Crystals of space group Pmmm, calculated volume per atom, band gap, lattice parameter c and lattice parameter b

Below are volume per atom, band gap, lattice parameter c and lattice parameter b of 6 crystals of space group Pmmm. We calculated them with Quantum ESPRESSO at the AM05 level.

```
crystal    volume per atom (Å³)  band gap (eV)  c (Å)  b (Å)
Sc3AlN4                    10.5            0.2   6.17  4.416
TiPtSi2                    13.8            0.0   4.11  3.877
KNaTaNbO6                  12.6            1.8   5.62  5.621
TiPdSi2                    13.8            0.0   3.97  3.961
Sc2AlInN4                  10.9            0.8   6.28  4.464
Mg3ZnO4                     9.5            2.9   5.99  4.236
```

Where the band gap is larger, the volume per atom is usually smaller. KNaTaNbO6 and Sc3AlN4 go against this tendency. KNaTaNbO6 has the larger band gap (1.8 eV against 0.2 eV), but its volume per atom is larger (12.6 Å³ against 10.5 Å³).